### Computed elastic constant C11, mean nearest-neighbour distance, elastic constant C33 and formation energy of crystals of space group R-3m that contain copper

This table gives the elastic constant C11, mean nearest-neighbour distance, elastic constant C33 and formation energy of 9 crystals of space group R-3m that contain copper. The values are results of calculations with SevenNet-l3i5 in SevenNet.

<table>
<tr><th>crystal</th><th>C11 (GPa)</th><th>mean nearest-neighbour distance (Å)</th><th>C33 (GPa)</th><th>formation energy (eV/atom)</th></tr>
<tr><td>TiCu</td><td>127</td><td>2.75</td><td>145.90</td><td>0.1547</td></tr>
<tr><td>Cu3Rh3Sn2</td><td>194</td><td>2.67</td><td>220.39</td><td>-0.1622</td></tr>
<tr><td>Cu3Pd3Sn2</td><td>148</td><td>2.66</td><td>201.98</td><td>-0.2379</td></tr>
<tr><td>Co3Cu3Sn2</td><td>240</td><td>2.55</td><td>273.95</td><td>0.0594</td></tr>
<tr><td>Ni2Cu3Rh3</td><td>277</td><td>2.49</td><td>296.70</td><td>0.0999</td></tr>
<tr><td>CoNiCu4</td><td>124</td><td>2.35</td><td>122.65</td><td>0.4823</td></tr>
<tr><td>InCu2N</td><td>115</td><td>2.27</td><td>120.14</td><td>0.5491</td></tr>
<tr><td>InCuF4</td><td>112</td><td>2.22</td><td>86.51</td><td>-1.9092</td></tr>
<tr><td>GaCuF4</td><td>106</td><td>2.07</td><td>114.86</td><td>-1.8922</td></tr>
</table>

Of all entries, Ni2Cu3Rh3 has the highest elastic constant C33 (296.70 GPa). At the other end stands InCuF4, with 86.51 GPa. On the whole, the elastic constant C11 is higher where the elastic constant C33 is higher. This is a tendency, not a law. Compare GaCuF4 and InCuF4. The elastic constant C33 of GaCuF4 is higher, at 114.86 GPa against 86.51 GPa. Yet its elastic constant C11 is lower: 106 GPa against 112 GPa. We may divide the table into two groups. The 3 crystals that contain tin have a mean elastic constant C33 of 232.11 GPa. The others have one of 147.79 GPa.